# Calculated density of states near the Fermi level and work function for films that contain tantalum

Here are 13 films that contain tantalum. The columns show density of states near the Fermi level and work function. These are calculated values. The method is LDA, and the program is VASP 6.6.1. The structures came from an earlier relaxation. That relaxation used PBEsol.

| crystal | crystal structure | film | DOS within 0.2 eV of the Fermi level (states/eV per atom) | work function (eV) |
|---|---|---|---|---|
| Ta3Si2Ge4(001) | C222 | 20.0 Å | 0.6 | 4.606 |
| TaCo3(111) | Cu3Au type | 10.4 Å | 1.4 | 5.216 |
| Ta2NbC3(10-10) | P-3m1 | 5.4 Å | 0.4 | 4.550 |
| TaSi2(0001) | P6_222 | 6.6 Å | 0.8 | 4.436 |
| Hf3Ta2NbSi4(100) | – | 14 Å, Nb at the surface | 0.8 | 4.514 |
| Ta2V7(111) | – | 8 Å, Ta at the surface | 1.5 | 3.664 |
| TiTaSi3Ge(110) | – | 8 Å, Ge at the surface | 0.5 | 4.460 |
| TaNbN2(10-10) | – | 10 Å, N at the surface | 0.4 | 4.492 |
| Ta2NbPN2(10-10) | – | 9 Å, P at the surface | 0.5 | 5.132 |
| Ta2GeTe(010) | Imm2 | 7.2 Å | 0.6 | 4.571 |
| TaMo(010) | Cmmm | 13.8 Å | 0.8 | 4.904 |
| TaNbN(100) | P4/nmm | 7.8 Å | 0.8 | 3.947 |
| TaW2Si2Ge(001) | – | 12 Å, Ta at the surface | 0.5 | 3.920 |

The top value of the work function belongs to TaCo3(111): 5.216 eV. The bottom value belongs to Ta2V7(111): 3.664 eV. In this set, the density of states near the Fermi level does not follow the work function in any clear way.